### Calculated density and volume per atom for crystals of space group P4/mmm

The numbers below are calculated, not measured. They give density and volume per atom for 10 crystals of space group P4/mmm, from PBE runs in the unnamed code. The mean atomic mass only depends on the formula. It isn't one of the calculated values.

| crystal | density (g/cm³) | volume per atom (Å³) | mean atomic mass (u) |
|---|---|---|---|
| TiW3C4 | 12.95 | 10.4 | 80.9 |
| TaMo4 | 10.07 | 18.6 | 113.0 |
| Nb3C5 | 6.17 | 11.4 | 42.3 |
| Al5Co2Ni3 | 5.97 | 11.9 | 42.9 |
| Ti5AlN6 | 5.14 | 9.4 | 29.2 |
| Al6W | 4.84 | 17.0 | 49.4 |
| Sr2CuSO2 | 4.80 | 17.5 | 50.5 |
| GaSi | 4.56 | 17.8 | 48.9 |
| AgSn2SeI3 | 4.21 | 45.3 | 115.0 |
| RbY2S2 | 2.48 | 43.8 | 65.5 |

The volume per atom ranges from 9.4 Å³ for Ti5AlN6 to 45.3 Å³ for AgSn2SeI3. Crystals with a higher mean atomic mass mostly have a larger volume per atom as well. It's a tendency, not a rule. It doesn't hold for every pair. TiW3C4 has a mean atomic mass of 80.9 u and GaSi one of 48.9 u. Still, the volume per atom of TiW3C4 (10.4 Å³) is smaller than that of GaSi (17.8 Å³). Compare TaMo4 and AgSn2SeI3. Their mean atomic masses are close, 113.0 u and 115.0 u. Their volumes per atom, 18.6 Å³ and 45.3 Å³, are clearly apart. With PBE, volumes tend to be slightly too large. That makes the densities slightly too low.